Using CP2K 2026.2 at the optB88-vdW level, we obtain the formation energy and volume per atom of 15 crystals of three elements, listed in the table. The column for the mean atomic mass follows from each formula and needs no calculation.

```
crystal	structure	formation energy (eV/atom)	mean atomic mass (u)	volume per atom (Å³)
YSc2N3	Immm	-2.15	36.8	12.6
InBN2	Cmm2	0.05	38.4	14.5
LaNbS4	I4_1/a	-1.61	60.0	25.1
KVSe2	C2/c	-0.97	62.0	28.0
TaMoS4	P-3m1	-1.21	67.5	18.9
GeSn2C	P-4m2	0.70	80.5	23.1
GeSn2C	Cm	0.62	80.5	23.1
ZnRu2Ge	P4/mmm	0.01	85.0	14.1
Mo2TeSe	P3m1	0.19	99.6	20.7
ReMoSe4	Cm	-0.37	99.7	21.3
In4SbAs3	Cm	-0.18	100.7	31.7
Ge2Sb2Te5	P-3m1	-0.12	114.1	31.8
Zr3WTe8	Imm2	-0.58	123.2	30.8
PtTeSe	P3m1	-0.33	133.9	23.9
W3Te5Se	Cm	-0.12	140.9	26.4
```

In this table the mean atomic mass and the formation energy show no clear relation.